The table below lists the calculated band gap, formation energy and lattice parameter c of 14 crystals of space group I-4 that contain selenium. All values were obtained with PBE in Quantum ESPRESSO.

```
crystal     band gap (eV)  formation energy (eV/atom)  c (Å)
SrLa4HgSe8          0.401                      −1.722   9.33
CaLa4HgSe8          0.430                      −1.712   9.30
La4MgHgSe8          0.512                      −1.566   9.41
La4ZnHgSe8          1.448                      −1.497   9.09
MgZnCd2Se4          1.099                      −0.792  12.03
Ga2CdSe4            1.334                      −0.621  10.97
KIn2AgSe4           0.539                      −0.607  11.02
GaInCdSe4           1.101                      −0.601  11.54
ZnIn2Se4            0.960                      −0.598  11.75
In2CuAgSe4          0.000                      −0.426  12.02
GaPSe4              1.479                      −0.287   9.39
GeSnSe4             1.400                      −0.283  10.03
Ag2GePbSe4          0.513                      −0.240  12.60
Au2GePbSe4          0.204                      −0.132  12.73
```

Of all the entries, Au2GePbSe4 shows the largest lattice parameter c and La4ZnHgSe8 the smallest: 12.73 Å against 9.09 Å. There is a general tendency for the formation energy to be higher where the lattice parameter c is larger. The trend fails for MgZnCd2Se4 against GaPSe4: MgZnCd2Se4 leads in lattice parameter c (12.03 Å against 9.39 Å), but its formation energy is lower (−0.792 eV/atom against −0.287 eV/atom). Separating out the 4 crystals that contain lanthanum gives an average lattice parameter c of 9.28 Å for this group and 11.41 Å for all others. Although their lattice parameters c are almost equal (9.30 Å for CaLa4HgSe8, 9.39 Å for GaPSe4), the two differ markedly in formation energy, at −1.712 eV/atom and −0.287 eV/atom.